Results for selenium-doped crystals, substitution energy, gap between filled and empty levels and change in volume per atom

Calculated substitution energy, gap between filled and empty levels and change in volume per atom are given for 14 selenium-doped crystals. The calculations were done with r2SCAN in the unnamed plane-wave code.

| crystal | crystal structure | defect | substitution energy (eV) | gap between filled and empty levels (eV) | change in volume (%) |
|---|---|---|---|---|---|
| InTe | I4/mcm | Se-doped, +1% biaxial strain in the (001) plane, cell of 32 atoms | -0.3 | 0.2 | -0.4 |
| SrS | rock salt | Se-doped, cell of 54 atoms | 0.3 | 2.9 | 0.5 |
| Sc2S3 | Fddd | Se-doped, cell of 40 atoms | 0.5 | 1.3 | 0.5 |
| In2S3 | R-3c | Se-doped, cell of 40 atoms | 0.3 | 0.9 | 0.6 |
| ZnCd2Hg3Te3S3 | Cm | Se-doped, cell of 36 atoms | -0.1 | 0.0 | 0.7 |
| MgZn2Cd2S5 | R3m | Se-doped, cell of 40 atoms | 0.5 | 2.1 | 0.7 |
| InAs | zinc blende | Se-doped, cell of 32 atoms | 3.2 | 0.0 | 0.9 |
| SiB3 | Imma | Se-doped, cell of 64 atoms | 0.4 | 1.2 | 0.9 |
| CuBS2 | I-42d | Se-doped, cell of 32 atoms | 0.7 | 1.9 | 1.2 |
| GeO2 | P4_2/mnm | Se-doped, cell of 48 atoms | 5.4 | 2.2 | 1.6 |
| CaV2O6 | C2/m | Se-doped, cell of 54 atoms | 3.2 | 1.9 | 3.6 |
| ScVO4 | I4_1/amd | Se-doped, cell of 36 atoms | 5.0 | 2.0 | 4.3 |
| MgSiO3 | Pnma | Se-doped, cell of 40 atoms | 8.8 | 4.6 | 6.4 |
| Zn2BiSbO6 | R-3 | Se-doped, cell of 30 atoms | 2.6 | 2.8 | 6.5 |

In most cases, a higher substitution energy goes with a larger change in volume per atom. Exceptions may occur. Against this tendency, the change in volume per atom of Se-doped GeO2 (1.6 %) is smaller than that of Se-doped Zn2BiSbO6 (6.5 %), although Se-doped GeO2 has a higher substitution energy (5.4 eV against 2.6 eV). Only neutral defects are treated here. Their energies assume that atoms are exchanged with the pure elements.